I run LDA calculations in Quantum ESPRESSO 7.5 for 10 crystals that contain nitrogen, and the table shows the resulting minimum direct gaps. The structures come from an earlier relaxation with PBE, not with the method used here. Unlike the other columns, the mean atomic mass follows directly from the formula.

| crystal | minimum direct gap (eV) | mean atomic mass (u) |
|---|---|---|
| Ge3Sn3N8 (R-3m) | 0.243 | 49.0 |
| Ge3Sn3N8 (P-6) | 0.547 | 49.0 |
| YScAlN3 (C2/m) | 1.063 | 33.8 |
| V3In3N8 (Pm) | 1.296 | 43.5 |
| Sc2AlInN4 (P2/m) | 1.436 | 36.0 |
| MgAl2N2 (R-3m) | 1.778 | 21.3 |
| AlGa5N6 (Cm) | 2.062 | 38.3 |
| Si5GeN8 (R-3m) | 2.193 | 23.2 |
| ScAl3N4 (P3m1) | 2.918 | 22.7 |
| Si3N4 (P31c) | 4.555 | 20.0 |

On the whole, the minimum direct gap falls as the mean atomic mass rises: where the mean atomic mass is higher, the minimum direct gap tends to be smaller. Against this tendency, AlGa5N6 has a higher mean atomic mass than YScAlN3 (38.3 u against 33.8 u) and yet a larger minimum direct gap (2.062 eV against 1.063 eV).

One more counterexample involves MgAl2N2 and Si5GeN8. For MgAl2N2 the mean atomic mass is 21.3 u, and for Si5GeN8 it is 23.2 u, so Si5GeN8 has the higher mean atomic mass, but the minimum direct gap of Si5GeN8 (2.193 eV) is larger than that of MgAl2N2 (1.778 eV). The mean minimum direct gap is 0.994 eV among the crystals that contain germanium (there are 3) and 2.158 eV among the others. The minimum direct gap is largest for Si3N4, at 4.555 eV, and smallest for Ge3Sn3N8 (R-3m), at 0.243 eV.